**Calculated volume per atom, longitudinal speed of sound and formation energy of crystals of space group I4mm**

Below are 10 crystals of space group I4mm. Their volume per atom, longitudinal speed of sound and formation energy were computed at the PET-MAD-S 1.6 level with UPET. The mean atomic masses require no calculation. They are taken from the formulas.

```json
[
  {"crystal": "BaCa3Cl4F4", "mean atomic mass (u)": 40, "volume per atom (Å³)": 19.0, "longitudinal speed of sound (km/s)": 4.6, "formation energy (eV/atom)": -3.53},
  {"crystal": "Zr3HfIn4N8", "mean atomic mass (u)": 64, "volume per atom (Å³)": 12.4, "longitudinal speed of sound (km/s)": 6.5, "formation energy (eV/atom)": -0.89},
  {"crystal": "Cs2PtClF5", "mean atomic mass (u)": 66, "volume per atom (Å³)": 22.0, "longitudinal speed of sound (km/s)": 2.3, "formation energy (eV/atom)": -2.26},
  {"crystal": "ScInBiN3", "mean atomic mass (u)": 68, "volume per atom (Å³)": 13.7, "longitudinal speed of sound (km/s)": 5.1, "formation energy (eV/atom)": -0.33},
  {"crystal": "Cs2PtCl5F", "mean atomic mass (u)": 73, "volume per atom (Å³)": 29.5, "longitudinal speed of sound (km/s)": 2.3, "formation energy (eV/atom)": -1.67},
  {"crystal": "SnP", "mean atomic mass (u)": 75, "volume per atom (Å³)": 22.4, "longitudinal speed of sound (km/s)": 4.6, "formation energy (eV/atom)": -0.02},
  {"crystal": "Ti2Al2RhIrRu2", "mean atomic mass (u)": 81, "volume per atom (Å³)": 14.1, "longitudinal speed of sound (km/s)": 5.9, "formation energy (eV/atom)": -0.98},
  {"crystal": "ZrHf2C2N", "mean atomic mass (u)": 81, "volume per atom (Å³)": 12.4, "longitudinal speed of sound (km/s)": 6.3, "formation energy (eV/atom)": -1.43},
  {"crystal": "Hf2NbC2N", "mean atomic mass (u)": 81, "volume per atom (Å³)": 11.8, "longitudinal speed of sound (km/s)": 6.3, "formation energy (eV/atom)": -1.28},
  {"crystal": "LaAl3Pt", "mean atomic mass (u)": 83, "volume per atom (Å³)": 20.4, "longitudinal speed of sound (km/s)": 4.4, "formation energy (eV/atom)": -0.94}
]
```

Compare any two crystals in the table. In most cases, the one with the higher longitudinal speed of sound has the smaller volume per atom. An example against the trend is Zr3HfIn4N8 compared with Hf2NbC2N. With 6.5 km/s against 6.3 km/s, Zr3HfIn4N8 has the higher longitudinal speed of sound. Its volume per atom, however, is larger: 12.4 Å³ against 11.8 Å³.